# Crystals of space group R3m that contain sulfur: calculated band gap and formation energy

The table below lists the band gap and formation energy of 12 crystals of space group R3m that contain sulfur. All values were calculated with PBEsol in VASP. With PBEsol, calculated band gaps tend to be smaller than measured values.

| crystal | band gap (eV) | formation energy (eV/atom) |
|---|---|---|
| Mg5Zn3Se7S | 1.6 | -1.02 |
| TiSn3TeSe3S4 | 0.0 | -0.52 |
| Sb2CS | 0.0 | 0.67 |
| Zn2SeS | 1.4 | -0.73 |
| ZnHg4S5 | 0.0 | -0.28 |
| MgZn3S4 | 2.2 | -0.95 |
| Zn3CdSeS3 | 1.4 | -0.71 |
| Zn3Hg5Se7S | 0.0 | -0.34 |
| MgZn4S5 | 2.2 | -0.92 |
| Hf4SeS7 | 0.3 | -1.56 |
| Cd7Se2S5 | 0.5 | -0.60 |
| MgZn4Se4S | 1.4 | -0.78 |

In most cases, a higher formation energy goes together with a smaller band gap. Zn2SeS is an exception to this trend: its formation energy is higher than that of Hf4SeS7 (-0.73 eV/atom against -1.56 eV/atom), yet its band gap is larger (1.4 eV against 0.3 eV). The formation energy ranges from -1.56 eV/atom for Hf4SeS7 to 0.67 eV/atom for Sb2CS.